### Exercise on crystals that contain indium: band gap and effective electron mass

Using VASP at the PBE level, we computed the band gap and effective electron mass of 12 crystals that contain indium. The table collects these results. No calculation is behind the mean atomic mass. The formula of each crystal determines it.

| crystal | band gap (eV) | mean atomic mass (u) | electron mass (mₑ) |
|---|---|---|---|
| GaIn4P5 (R3m) | 0.4 | 68 | 0.05 |
| AlIn4N5 (R-3m) | 0.4 | 56 | 0.09 |
| ZnIn4HgO8 (F-43m) | 0.5 | 61 | 0.11 |
| YGaInN3 (Imm2) | 0.5 | 53 | 0.08 |
| AlInAg2O4 (P-6m2) | 0.5 | 53 | 0.40 |
| LiInNi2F8 (I422) | 0.8 | 33 | 5.14 |
| InCuGeS4 (I-4) | 1.1 | 54 | 0.20 |
| Na2CrInO4 (C2/m) | 1.2 | 35 | 0.38 |
| ScInCu2O4 (P2/m) | 1.3 | 44 | 0.65 |
| YAlInN3 (P2_1) | 1.9 | 45 | 0.37 |
| Zn2Al2GaInO8 (C2/m) | 2.3 | 36 | 0.26 |
| RbInSiO4 (P6_3) | 2.8 | 42 | 0.47 |

In most cases, the crystal with the higher mean atomic mass has the smaller effective electron mass. A counterexample is found in AlInAg2O4 and Zn2Al2GaInO8: 53 u against 36 u in mean atomic mass, so AlInAg2O4 has the higher mean atomic mass, but 0.40 mₑ against 0.26 mₑ in effective electron mass, so its effective electron mass is larger. Of the crystals in the table, LiInNi2F8 has the largest effective electron mass, 5.14 mₑ, and GaIn4P5 has the smallest, 0.05 mₑ. Whether all of these crystals can be made is not something these calculations can show, and some of them exist only on paper.